**Results for films that contain phosphorus: band gap and electron affinity**

Calculations with LDA in CP2K yield the band gap and electron affinity for 17 films that contain phosphorus. These values make up the table.

```
crystal               crystal structure                     film  band gap (eV)  electron affinity (eV)
GaInSbP(11-20)                     P3m1                    6.3 Å            0.2                   4.860
In3As2P(100)                         C2                    6.3 Å            0.3                   4.787
Si15P2N18(0001)                       –    7 Å, P at the surface            1.4                   4.696
GaP(110)                    zinc blende                   11.5 Å            1.0                   4.443
Al5SbAs2P2(010)                    Imm2                    8.1 Å            0.7                   4.397
Al2GaAs2P(010)                     Imm2                   17.8 Å            1.0                   4.327
AlGaSbP(11-20)                      R3m                    8.2 Å            0.9                   4.263
AlIn2SbP2(010)                     Imm2                    8.6 Å            0.6                   4.239
GaIn2P3(010)                       Imm2                   12.1 Å            1.1                   4.156
Zn7Al7Sb2P5S7(11-20)                  –  13 Å, Sb at the surface            1.5                   4.119
GaTlAsP(11-20)                      R3m                    4.1 Å            1.2                   4.109
Ga2SbP(11-20)                      P3m1                    4.1 Å            1.5                   4.018
Ga2In3As2P3(010)                   Imm2                    4.0 Å            1.3                   3.988
Zn7Al7P5S7N2(11-20)                   –   13 Å, N at the surface            1.6                   3.822
In2AsP(11-20)                      P3m1                    4.2 Å            1.8                   3.780
AlIn2P3(010)                         Cc                    3.5 Å            2.2                   3.562
RbPC2N2(100)                          –    9 Å, P at the surface            2.9                   2.384
```

- The band gap ranges from 0.2 eV for GaInSbP(11-20) to 2.9 eV for RbPC2N2(100).
- As a rule, a larger band gap goes with a smaller electron affinity, though the rule need not hold for every pair.
- One exception is Si15P2N18(0001). Its band gap of 1.4 eV exceeds the 0.6 eV of AlIn2SbP2(010), but its electron affinity (4.696 eV) is larger than that of AlIn2SbP2(010) (4.239 eV).